The density of states near the Fermi level, formation energy, mean nearest-neighbour distance and density in this table were calculated for 10 crystals that contain arsenic with RPBE. The calculations were run in SIESTA.

```
crystal,DOS within 0.2 eV of the Fermi level (states/eV per atom),formation energy (eV/atom),mean nearest-neighbour distance (Å),density (g/cm³)
NiAs2S6 (P-31m),0.935,0.189,2.3993,3.82
NiAs2Se6 (P-31m),0.880,0.149,2.5484,5.42
GaAs (NiAs type),0.479,-0.007,2.7532,5.76
GaAs (rock salt),0.602,-0.031,2.7428,5.82
Pb2BiAsS6 (C2/m),0.688,-0.176,2.6230,5.62
BaCu2As2 (C2/m),0.440,-0.539,2.7298,6.22
BaCo2As2 (I4/mmm),0.689,-0.566,2.5935,6.46
BaNi2As2 (C2/m),0.804,-0.655,2.6227,6.33
BaPd2As2 (C2/m),0.482,-0.765,2.7733,7.27
ZrHfAsC (P3m1),0.680,-0.814,2.4639,8.87
```

At 0.935 states/eV per atom, the density of states near the Fermi level of NiAs2S6 is the highest listed here. The lowest value, 0.440 states/eV per atom, is that of BaCu2As2. Where the mean nearest-neighbour distance is larger, the density of states near the Fermi level is mostly lower. For BaNi2As2 (mean nearest-neighbour distance 2.6227 Å, density of states near the Fermi level 0.804 states/eV per atom) and ZrHfAsC (mean nearest-neighbour distance 2.4639 Å, density of states near the Fermi level 0.680 states/eV per atom), the tendency fails: the larger mean nearest-neighbour distance belongs to BaNi2As2, yet its density of states near the Fermi level is higher. For the 3 crystals in the table that contain nickel, the mean density of states near the Fermi level comes to 0.873 states/eV per atom. The remaining crystals have a mean of 0.580 states/eV per atom.